### Band gaps for crystals that contain zinc

The table lists the band gaps of 11 crystals that contain zinc, calculated with PBEsol+D3 in GPAW. The crystal structures were relaxed beforehand with PBE. The mean atomic mass is taken from the formula, not from any calculation.

| crystal | structure | band gap (eV) | mean atomic mass (u) |
|---|---|---|---|
| MgZnCdTe3 | P3m1 | 0.824 | 97.48 |
| Zn3CdTe2Se2 | P-4m2 | 0.626 | 90.21 |
| ZnSe | zinc blende | 1.057 | 72.18 |
| Zn2CdHgS4 | P3m1 | 0.523 | 71.50 |
| MgZn3Se4 | Pmm2 | 1.317 | 67.04 |
| LaZn2Si2 | Imm2 | 0.000 | 65.17 |
| MgZn3O4 | Pmm2 | 1.075 | 35.56 |
| Zn2Al2GaInO8 | Pm | 1.681 | 35.52 |
| ZnSeO4 | Cmcm | 1.809 | 34.72 |
| MgZn2O3 | Cm | 1.296 | 33.84 |
| ZnBeO2 | Pmn2_1 | 2.195 | 26.60 |

Of these crystals, ZnBeO2 has the largest band gap, at 2.195 eV, and LaZn2Si2 the smallest band gap, at 0.000 eV. A larger band gap tends to go with a lower mean atomic mass.

The tendency fails for MgZnCdTe3 compared with LaZn2Si2: band gap 0.824 eV against 0.000 eV, yet mean atomic mass 97.48 u against 65.17 u, so its mean atomic mass is higher despite its larger band gap. For MgZn3Se4 the band gap is 1.317 eV and the mean atomic mass is 67.04 u. For MgZn2O3 they are 1.296 eV and 33.84 u, so only the mean atomic mass differs clearly. Mean band gap: 1.611 eV for the 5 crystals that contain oxygen, 0.724 eV for the rest.